LDA calculations in PySCF supplied the minimum direct gaps of the 17 crystals of four elements in the following table. No relaxation was performed at this stage. The structures had already been relaxed with PBEsol. Unlike the other quantities, the mean atomic mass requires no calculation beyond the formula.

| crystal | minimum direct gap (eV) | mean atomic mass (u) |
|---|---|---|
| Ge3SnTe2Se2 (Cm) | 0.293 | 93.72 |
| AlGaSbP (R3m) | 0.310 | 62.36 |
| SnPb4Te4Se (R3m) | 0.377 | 153.69 |
| Ge3TeSeS (I4mm) | 0.398 | 76.09 |
| Cd2SnPb2S5 (R3m) | 0.508 | 91.82 |
| BaCuTeF (P4/nmm) | 0.873 | 86.87 |
| BaSnCO (P3m1) | 0.923 | 71.01 |
| AgBi2S3Br (P2_1/m) | 1.088 | 100.27 |
| Al2InAs2P (I-4m2) | 1.103 | 58.27 |
| TlPbI2Br (Pmmm) | 1.114 | 149.06 |
| BaTiCO (P3m1) | 1.202 | 53.30 |
| Al3GaAs2P2 (P-4m2) | 1.454 | 45.31 |
| Sc2AlGaN4 (P3m1) | 2.804 | 30.33 |
| Li2TaNbO6 (R-3) | 3.076 | 38.37 |
| Li2SiPbO4 (P3_121) | 3.104 | 39.15 |
| LaScAl2O6 (R32) | 3.798 | 33.38 |
| LaYAl2O6 (R32) | 4.606 | 37.78 |

On the whole, the minimum direct gap is smaller where the mean atomic mass is higher. A departure from this is found for TlPbI2Br and AlGaSbP. Although the mean atomic mass of TlPbI2Br is higher (149.06 u versus 62.36 u), its minimum direct gap is larger (1.114 eV versus 0.310 eV).

A further exception is AgBi2S3Br: its mean atomic mass of 100.27 u is higher than the 76.09 u of Ge3TeSeS, yet its minimum direct gap of 1.088 eV is larger than the 0.398 eV of Ge3TeSeS. The minimum direct gap ranges from 0.293 eV for Ge3SnTe2Se2 to 4.606 eV for LaYAl2O6. The 6 crystals that contain oxygen have a mean minimum direct gap of 2.785 eV, the remainder one of 0.938 eV. These results do not indicate which of the crystals can be prepared. Some of them have so far existed only on paper.